# Crystals that contain zinc: minimum direct gap and effective electron mass

The table lists the minimum direct gap and effective electron mass of 21 crystals that contain zinc, calculated with GLLB-SC in GPAW. Structures were not relaxed with the method used here but earlier, with PBEsol.

```
crystal       structure  minimum direct gap (eV)  electron mass (mₑ)
ZnCdSi2S6            R3                      2.9                0.64
ZnCdMo2O8            P2                      4.0                1.92
Ca2Zn2SeS3         P3m1                      2.8                0.22
ZnIn2S4          spinel                      2.8                0.16
Zn3Te2Se          I-4m2                      1.9                0.11
Ba2ZnWO6          Fm-3m                      5.2                2.09
ZnTl2GeSe4        I-42m                      1.1                0.46
ZnF2             P6_222                      8.3                0.68
ZnCd3F8            Cmmm                      5.9                0.52
MgZnSnO4           Imma                      3.8                0.35
ZnAlGaO4           Imma                      5.6                0.34
MgZnTe2          P6_3mc                      2.3                0.14
MgZnSe2              Cm                      3.3                0.19
BaZn2F6           P-3m1                      7.5                0.85
ZnBeTe2            P3m1                      2.9                0.35
ZnCO3              R-3c                      7.2                0.71
Mg5ZnO6            C2/m                      6.6                0.41
CaZnTeSe           P3m1                      2.5                0.15
MgZn2SeS2         I-4m2                      3.6                0.21
ZnSiN2             P3m1                      1.9                0.27
ZnTe        zinc blende                      2.1                0.11
```

On the whole, the effective electron mass is larger where the minimum direct gap is larger. The tendency does not hold for MgZnSe2 and ZnTl2GeSe4: MgZnSe2 has the larger minimum direct gap, 3.3 eV against 1.1 eV, but a smaller effective electron mass, 0.19 mₑ against 0.46 mₑ. Another case to look at is ZnAlGaO4 compared with ZnCdSi2S6. Although ZnAlGaO4 has the larger minimum direct gap of the two, at 5.6 eV against 2.9 eV, its effective electron mass is smaller: 0.34 mₑ for ZnAlGaO4, 0.64 mₑ for ZnCdSi2S6. For the 6 crystals that contain oxygen, the effective electron mass averages 0.97 mₑ. The other crystals average 0.34 mₑ.